## Band gap, density and volume per atom for a set of crystals of space group P-6m2

I calculated band gap, density and volume per atom for 7 crystals of space group P-6m2 with RPBE+D3, using GPAW. The results are collected in the table below.

| crystal | band gap (eV) | density (g/cm³) | volume per atom (Å³) |
|---|---|---|---|
| GaBPN | 0.38 | 3.360 | 15.51 |
| B4AsN3 | 0.37 | 2.837 | 11.72 |
| InSe | 0.30 | 5.310 | 30.30 |
| AlBPN | 0.27 | 2.367 | 14.52 |
| B4PN3 | 0.25 | 2.210 | 10.92 |
| B4SbN3 | 0.00 | 3.246 | 13.24 |
| Cu2TeSe | 0.00 | 7.362 | 18.81 |

The largest value of volume per atom in this set, 30.30 Å³, is that of InSe. The smallest, 10.92 Å³, is that of B4PN3. Sorting by density shows a tendency: the crystals with a higher density mostly have a larger volume per atom.

This does not hold for B4AsN3 and AlBPN. Although B4AsN3 has the higher density (2.837 g/cm³ against 2.367 g/cm³), its volume per atom of 11.72 Å³ is smaller than that of AlBPN, 14.52 Å³. For every crystal the density follows from two numbers: the mean atomic mass in u and the volume per atom in Å³. Their quotient, multiplied by 1.6605, is the density in g/cm³. For the series B4PN3 10.92 Å³, B4AsN3 11.72 Å³, B4SbN3 13.24 Å³, in which one element moves down its group, I find that the volume per atom increases steadily.